In the table I have put together the maximum gap near the Fermi level, change in volume per atom and substitution energy of 9 point defects in crystals that contain arsenic. I calculated every value myself in the unnamed plane-wave code at the r2SCAN level.

```
crystal     crystal structure                      defect  max. gap near the Fermi level (eV)  change in volume (%)  substitution energy (eV)
Ga4Sb2AsP                  Pm   S-doped, cell of 32 atoms                                0.26                 0.862                       0.4
AlGaInAs3                  Cm  Pb-doped, cell of 36 atoms                                0.36                 2.546                       1.7
ZnInAsSe                  R3m  Ga-doped, cell of 28 atoms                                0.34                 1.308                       1.2
Ge3As4                   P31c   S-doped, cell of 28 atoms                                0.24                −0.412                       0.1
ZnCdAs4                  F222   P-doped, cell of 24 atoms                                0.76                −0.851                       0.0
CdAs2                  I4_122  Au-doped, cell of 24 atoms                                0.58                 0.258                       1.4
GaAs              zinc blende  Sb-doped, cell of 32 atoms                                0.39                 3.125                       2.8
Zn2SiGeAs4                I-4  In-doped, cell of 32 atoms                                0.87                 1.944                       0.4
Ba2ZnAsN               P2_1/m  Al-doped, cell of 40 atoms                                0.84                 0.244                      −0.3
```

In general I found that a larger change in volume per atom goes together with a higher substitution energy, but not in every case. An example that breaks the pattern is In-doped Zn2SiGeAs4 compared with Au-doped CdAs2. Its change in volume per atom (1.944 %) is larger than that of Au-doped CdAs2 (0.258 %), and still its substitution energy (0.4 eV) is lower than the 1.4 eV of Au-doped CdAs2. Of all the crystals in the table, Sb-doped GaAs has the largest change in volume per atom (3.125 %) and P-doped ZnCdAs4 the smallest (−0.851 %). The 3 crystals that contain gallium have a mean change in volume per atom of 2.178 %, while the others have a mean of 0.415 %. For the defects, which are neutral, the energies are calculated with the pure elements as the source and sink of atoms.